Crystals that contain lithium: formation energy and volume per atom

The table lists 13 crystals that contain lithium together with their formation energy and volume per atom, as calculated with SevenNet-0 in SevenNet 0.13.0.

```
crystal          structure  formation energy (eV/atom)  volume per atom (Å³)
LiAuS2                C2/c                      −0.432                 19.63
LiAuO2                C2/c                      −0.867                 13.69
LiY3Cd2Pd2            R-3m                      −0.366                 24.05
Li2ClF                P3m1                      −2.321                 15.72
Li2Mg2PN               R3m                      −0.612                 13.92
KLiTaNbO6               R3                      −2.561                 13.02
Li2AgF4               Cmmm                      −2.100                 12.89
NaLiO         half-Heusler                      −1.422                 11.62
SrLi2Nb2O7          I4/mmm                      −2.638                 12.39
K2LiF6               P-62m                      −1.744                 14.59
Li4Mg2SiGeO8            Pm                      −2.421                 10.86
Li2NbSe2              Fmm2                      −0.722                 21.32
LiAlO2            P4_12_12                      −2.767                 10.83
```

Where the volume per atom is larger, the formation energy is usually higher too. Compare Li2ClF with LiAuO2. The volume per atom is larger for Li2ClF (15.72 Å³ against 13.69 Å³), but the formation energy of Li2ClF is lower (−2.321 eV/atom against −0.867 eV/atom). NaLiO and KLiTaNbO6 break the tendency too, since KLiTaNbO6 reaches the larger volume per atom (13.02 Å³ against 11.62 Å³) but ends up with the lower formation energy (−2.561 eV/atom against −1.422 eV/atom). The mean formation energy is −2.113 eV/atom among the 6 crystals that contain oxygen and −1.185 eV/atom among those that don't. Of the crystals in the table, LiY3Cd2Pd2 has the highest formation energy, at −0.366 eV/atom, and LiAlO2 the lowest, at −2.767 eV/atom.